### Calculated maximum shift of a host atom and defect formation energy of hydrogen interstitials

This table gives maximum shift of a host atom and defect formation energy for 18 hydrogen interstitials. None of these values are measured. They come from PET-MAD-S 1.6 calculations carried out in UPET.

| crystal | crystal structure | defect | max. shift of a host atom (Å) | defect formation energy (eV) |
|---|---|---|---|---|
| TiNbAl6 | C2/m | H interstitial, cell of 25 atoms | 0.09 | 0.472 |
| Ga3Sb2As | P3m1 | H interstitial, cell of 25 atoms | 0.43 | 1.125 |
| Pt | fcc | H interstitial, cell of 28 atoms | 0.03 | 0.541 |
| Ge | R-3 | H interstitial, +1% biaxial strain in the (0001) plane, cell of 33 atoms | 0.48 | 0.418 |
| TaC | WC type | H interstitial, cell of 37 atoms | 0.04 | -0.446 |
| HfO2 | Pca2_1 | H interstitial, cell of 25 atoms | 0.12 | 1.328 |
| WSn3S8 | R-3m | H interstitial, cell of 25 atoms | 0.26 | 0.208 |
| Al2S3 | R-3c | H interstitial, cell of 41 atoms | 0.18 | 1.138 |
| Ti6GaBSb | P-6 | H interstitial, cell of 28 atoms | 0.08 | -0.595 |
| HfSi2 | Cmcm | H interstitial, cell of 31 atoms | 0.13 | 1.037 |
| RuB2 | Pmmn | H interstitial, cell of 25 atoms | 0.04 | 1.475 |
| Ru2B3 | P6_3/mmc | H interstitial, cell of 41 atoms | 0.05 | 1.349 |
| LuH2 | I4/mmm | H interstitial, −2% biaxial strain in the (001) plane, cell of 25 atoms | 0.05 | -0.185 |
| Nb3Ga | Pm-3n | H interstitial, cell of 33 atoms | 0.08 | -0.345 |
| NaAg2 | cubic Laves | H interstitial, cell of 25 atoms | 0.09 | 0.318 |
| SrGa2H2 | P-3m1 | H interstitial, cell of 31 atoms | 0.37 | 0.954 |
| GaIn4Sb3P2 | R3m | H interstitial, cell of 31 atoms | 0.53 | 1.220 |
| Si | P6_3/mmc | H interstitial, cell of 37 atoms | 0.40 | 1.212 |

The maximum shift of a host atom ranges from 0.03 Å for the H interstitial in Pt to 0.53 Å for the H interstitial in GaIn4Sb3P2. Knowing the defect formation energy of a crystal in this table tells you little about its maximum shift of a host atom. Compare the H interstitial in Ga3Sb2As and the H interstitial in Al2S3. Their defect formation energies are almost equal, 1.125 eV and 1.138 eV, while the maximum shift of a host atom is 0.43 Å for the H interstitial in Ga3Sb2As and 0.18 Å for the H interstitial in Al2S3.

The defects are neutral, and their energies are for atoms exchanged with the pure elements.